Table of densities of states near the Fermi level for crystals that contain gold

In VASP 6.6.1, we ran r2SCAN calculations on 13 crystals that contain gold. The table holds the resulting densities of states near the Fermi level. Note the two steps: the structures were relaxed with PBEsol, and the properties were calculated afterwards with a different method. Keep in mind that the mean atomic mass is given by the formula. It is not an output of the calculations.

| crystal | structure | DOS within 0.2 eV of the Fermi level (states/eV per atom) | mean atomic mass (u) |
|---|---|---|---|
| AuPd3 | Pmm2 | 1.594 | 129 |
| ScZrGaAu | F-43m | 1.293 | 101 |
| La3Au | P6_3/mmc | 1.102 | 153 |
| TlAuS2 | P6_3/mmc | 0.691 | 116 |
| Lu4Ag2AuPt | R-3m | 0.519 | 163 |
| In8AuPd | C222 | 0.419 | 122 |
| Hf2CuAuSi4 | P-4m2 | 0.382 | 91 |
| In3AuP4 | Pmmm | 0.341 | 83 |
| CuAu3Sn4 | P2/m | 0.314 | 141 |
| InAu2Sb | Pmmn | 0.308 | 158 |
| Cu3Au | Pmm2 | 0.294 | 97 |
| CuAuSn | I4/mmm | 0.282 | 126 |
| InAuSe2 | P3m1 | 0.163 | 117 |

The highest density of states near the Fermi level in the table belongs to AuPd3 and the lowest density of states near the Fermi level to InAuSe2. The density of states near the Fermi level and the mean atomic mass vary here without any evident relation to each other. Averaged over the 4 crystals that contain indium, the density of states near the Fermi level comes to 0.308 states/eV per atom. The other crystals average 0.719 states/eV per atom.